# Minimum direct gaps across a set of crystals that contain gallium

We take 8 crystals that contain gallium and compare their minimum direct gaps, calculated with r2SCAN+D3(BJ) using GPAW 26.7.0. Structure relaxation was done first, with LDA, and the values here build on those structures. The mean atomic mass is not a calculated result. It follows directly from the formula.

```
crystal          mean atomic mass (u)  minimum direct gap (eV)
LiGaO2 (R-3m)                    27.2                    5.373
Ga2O3 (R-3c)                     37.5                    3.980
GaP (R-3m)                       50.3                    1.595
Ga3As2P (P3m1)                   65.0                    1.542
AlGa2As3 (P3m1)                  65.2                    1.485
Ga3AlAs4 (Cm)                    67.0                    1.286
GaInAsP (R3m)                    72.6                    0.465
AlGa2Sb3 (P3m1)                  88.6                    0.865
```

On the whole, the crystals with a larger minimum direct gap are the ones with a lower mean atomic mass. Take AlGa2Sb3 and GaInAsP: the minimum direct gap is larger for AlGa2Sb3 (0.865 eV against 0.465 eV), but the mean atomic mass is higher (88.6 u against 72.6 u).